# Survey of crystals of space group Cm with respect to formation energy, mean nearest-neighbour distance and band gap

Calculations with rVV10 in the unnamed code were carried out for 12 crystals of space group Cm. The table gives the resulting formation energy, mean nearest-neighbour distance and band gap. Unlike the other columns, the mean atomic mass is derived from the formula alone and was not calculated.

```json
[
  {"crystal": "Hf2TeSe3", "mean atomic mass (u)": 120, "formation energy (eV/atom)": -1.14, "mean nearest-neighbour distance (Å)": 2.736, "band gap (eV)": 0.00},
  {"crystal": "Ga2AsI", "mean atomic mass (u)": 85, "formation energy (eV/atom)": -0.29, "mean nearest-neighbour distance (Å)": 2.606, "band gap (eV)": 0.00},
  {"crystal": "Ge7SnTe8", "mean atomic mass (u)": 103, "formation energy (eV/atom)": -0.13, "mean nearest-neighbour distance (Å)": 2.887, "band gap (eV)": 0.54},
  {"crystal": "ScBN2", "mean atomic mass (u)": 21, "formation energy (eV/atom)": -1.09, "mean nearest-neighbour distance (Å)": 1.716, "band gap (eV)": 0.30},
  {"crystal": "ScBiSb2Te6", "mean atomic mass (u)": 126, "formation energy (eV/atom)": -0.40, "mean nearest-neighbour distance (Å)": 3.006, "band gap (eV)": 0.57},
  {"crystal": "Ge7SnS8", "mean atomic mass (u)": 55, "formation energy (eV/atom)": -0.46, "mean nearest-neighbour distance (Å)": 2.491, "band gap (eV)": 1.27},
  {"crystal": "Pd2SiGeS6", "mean atomic mass (u)": 51, "formation energy (eV/atom)": -0.54, "mean nearest-neighbour distance (Å)": 2.251, "band gap (eV)": 1.04},
  {"crystal": "Ge7SnO8", "mean atomic mass (u)": 47, "formation energy (eV/atom)": -1.30, "mean nearest-neighbour distance (Å)": 1.965, "band gap (eV)": 1.27},
  {"crystal": "Ti3TeS5", "mean atomic mass (u)": 48, "formation energy (eV/atom)": -1.17, "mean nearest-neighbour distance (Å)": 2.478, "band gap (eV)": 0.00},
  {"crystal": "Zr3HfSe12", "mean atomic mass (u)": 87, "formation energy (eV/atom)": -1.01, "mean nearest-neighbour distance (Å)": 2.588, "band gap (eV)": 0.15},
  {"crystal": "Ge7SnSe8", "mean atomic mass (u)": 79, "formation energy (eV/atom)": -0.29, "mean nearest-neighbour distance (Å)": 2.625, "band gap (eV)": 0.79},
  {"crystal": "Sc2TeSeS", "mean atomic mass (u)": 66, "formation energy (eV/atom)": -1.58, "mean nearest-neighbour distance (Å)": 2.702, "band gap (eV)": 0.25}
]
```

At the two ends of the range in mean nearest-neighbour distance are ScBN2, with 1.716 Å, and ScBiSb2Te6, with 3.006 Å. A higher mean atomic mass mostly goes together with a larger mean nearest-neighbour distance in this table. One departure from the trend concerns Zr3HfSe12 and Sc2TeSeS. With a mean atomic mass of 87 u, Zr3HfSe12 lies above Sc2TeSeS at 66 u, but its mean nearest-neighbour distance, 2.588 Å, is smaller than that of Sc2TeSeS, 2.702 Å. Along the series Ge7SnO8 1.965 Å, Ge7SnS8 2.491 Å, Ge7SnSe8 2.625 Å, Ge7SnTe8 2.887 Å, in which a single element is exchanged for the one below it in its group, the mean nearest-neighbour distance becomes larger at each step.